The following table gives density and mean nearest-neighbour distance for 10 crystals that contain oxygen. The values were obtained from PET-OMat-S calculations performed with UPET. The mean atomic mass is not a calculated result but follows directly from the chemical formula.

```
crystal,structure,density (g/cm³),mean nearest-neighbour distance (Å),mean atomic mass (u)
Nb2O5,Pmm2,4.834,1.94,38.0
SrZrO3,P6_3/mmc,4.984,2.19,45.4
ZrHf2GeO8,Pmm2,8.011,2.01,54.1
LiFePO4,Fdd2,3.481,1.70,22.5
Ba2SrHf4PbO12,I4/mmm,8.425,2.25,73.8
CsAgO,I4/mmm,5.019,2.39,85.6
Ce2HfO6,P-3m1,8.084,2.25,61.6
TiSn3O8,P2,6.183,2.01,44.3
HfNbO4,Pmmn,8.337,2.07,55.9
LiNiO2,C2/m,4.721,1.96,24.4
```

Mean atomic mass and mean nearest-neighbour distance broadly go together in this set, with a higher mean atomic mass usually matched by a larger mean nearest-neighbour distance. The tendency does not hold for Nb2O5 compared with LiNiO2. Although the mean atomic mass of Nb2O5 is higher, 38.0 u as opposed to 24.4 u, its mean nearest-neighbour distance of 1.94 Å is smaller than the 1.96 Å of LiNiO2. Of all entries, the mean nearest-neighbour distance is largest for CsAgO, at 2.39 Å, and smallest for LiFePO4, at 1.70 Å.